Maximum zone-centre phonon frequency without LO shift and estimated Vickers hardness: values for crystals that contain silicon

Calculations with PBEsol in the unnamed code supplied the maximum zone-centre phonon frequency without LO shift and estimated Vickers hardness shown below for 7 crystals that contain silicon.

| crystal | max. phonon at Γ, no LO shift (cm⁻¹) | estimated Vickers hardness (GPa) |
|---|---|---|
| Si3Ge3N8 (R-3m) | 880 | 31.59 |
| Si2GeN4 (P2_1/m) | 1010 | 15.49 |
| Si13Ge (R3) | 504 | 9.19 |
| Si3Ge (P-4m2) | 485 | 8.94 |
| Si2Ge2SnC (P3m1) | 719 | 8.69 |
| Si3Ge11 (R3m) | 396 | 7.94 |
| Si5GeSn2 (Cmm2) | 449 | 6.74 |

As a rule, though not without exceptions, the crystals whose estimated Vickers hardness is higher also have the higher maximum zone-centre phonon frequency without LO shift. Compared with Si2GeN4, Si3Ge3N8 has the higher estimated Vickers hardness (31.59 GPa against 15.49 GPa) and yet the lower maximum zone-centre phonon frequency without LO shift (880 cm⁻¹ against 1010 cm⁻¹). The maximum zone-centre phonon frequency without LO shift is highest for Si2GeN4 and lowest for Si3Ge11, the two values being 1010 cm⁻¹ and 396 cm⁻¹.